This table gives calculated minimum direct gap and mean nearest-neighbour distance for 10 sheets that contain scandium. The calculations used PBE and were run in the unnamed code.

```
crystal        minimum direct gap (eV)  mean nearest-neighbour distance (Å)
Sc4SeS5                            1.3                                2.498
ScNb2InSe4S4                       0.2                                2.506
Sc2Sb2Te3SeS2                      1.3                                2.712
ScSbTe2Se                          1.0                                2.782
Sc3BiTe4Se2                        0.8                                2.839
ScSnBiSe4                          1.1                                2.840
Sc2Te3                             1.1                                2.888
ScGeSbTe4                          0.2                                2.908
Sc2SnTe4                           1.0                                2.971
ScBiTe3                            1.4                                2.982
```

In this set, the minimum direct gap and the mean nearest-neighbour distance seem to vary independently of each other.